## Table of change in volume per atom and distance to the site's neighbours for point defects in crystals that contain gallium

Here we report calculated change in volume per atom and distance to the site's neighbours for 8 point defects in crystals that contain gallium. All values come from CHGNet 0.3.0 calculations run in the chgnet package.

| crystal | crystal structure | defect | change in volume (%) | mean distance to neighbours (Å) |
|---|---|---|---|---|
| InGaZnO4 | R3m | Si-doped, cell of 28 atoms | -1.38 | 1.7765 |
| ScAl2GaO6 | R3 | Ge-doped, cell of 40 atoms | -0.77 | 1.9828 |
| MnGa2S4 | I-4 | 25% Zn | 0.45 | 2.3555 |
| Ga2InP3 | Imm2 | 6.67% Si, −1% biaxial strain in the (001) plane | -0.08 | 2.4578 |
| Ga2In3As2P3 | Cm | Si-doped, cell of 30 atoms | 0.43 | 2.5056 |
| Al4Ga2Sb3As3 | Cm | 11.1% Se | -1.22 | 2.6228 |
| SrGaCu2 | R-3m | 25% Cd | 2.52 | 2.6304 |
| GaSb | zinc blende | Mn-doped, cell of 32 atoms | -0.88 | 2.6591 |

The change in volume per atom ranges from -1.38 % for Si-doped InGaZnO4 to 2.52 % for SrGaCu2 with 25% Cd. In this table, the distance to the site's neighbours shows no clear dependence on the change in volume per atom.